The table lists the maximum shift of a host atom, density of states near the Fermi level, outward shift of the neighbours and defect formation energy of 6 point defects in crystals that contain thallium, calculated with r2SCAN in the unnamed code.

```
crystal	crystal structure	defect	max. shift of a host atom (Å)	DOS within 0.4 eV of the Fermi level (states/eV per atom)	mean outward shift of neighbours (Å)	defect formation energy (eV)
Cr2Tl	I4/mmm	Tl vacancy, cell of 26 atoms	0.2	0.843	-0.039	0.42
Y2InTl5	I4/mmm	In vacancy, cell of 31 atoms	0.1	0.482	-0.047	0.72
Tl2Au	I4/mcm	Au vacancy, cell of 23 atoms	0.1	0.442	-0.085	0.23
Tl2Pt	I4/mcm	Tl-on-Pt antisite, cell of 24 atoms	0.1	0.439	0.114	1.10
TlCu2Te2	I4/mmm	Cu vacancy, cell of 24 atoms	0.1	0.422	-0.030	0.55
TlPd3	I4/mmm	Tl-on-Pd antisite (site 3 of 3), cell of 32 atoms	0.2	0.340	0.039	1.54
```

The defect formation energy is highest for the Tl-on-Pd antisite in TlPd3 (1.54 eV) and lowest for the Au vacancy in Tl2Au (0.23 eV). Where the defect formation energy is higher, the outward shift of the neighbours is mostly larger too. Compare the In vacancy in Y2InTl5 and the Tl vacancy in Cr2Tl: the defect formation energy is 0.72 eV for the In vacancy in Y2InTl5 and 0.42 eV for the Tl vacancy in Cr2Tl, while the outward shift of the neighbours is −0.047 Å and −0.039 Å. So the crystal with the higher defect formation energy here has the smaller outward shift of the neighbours.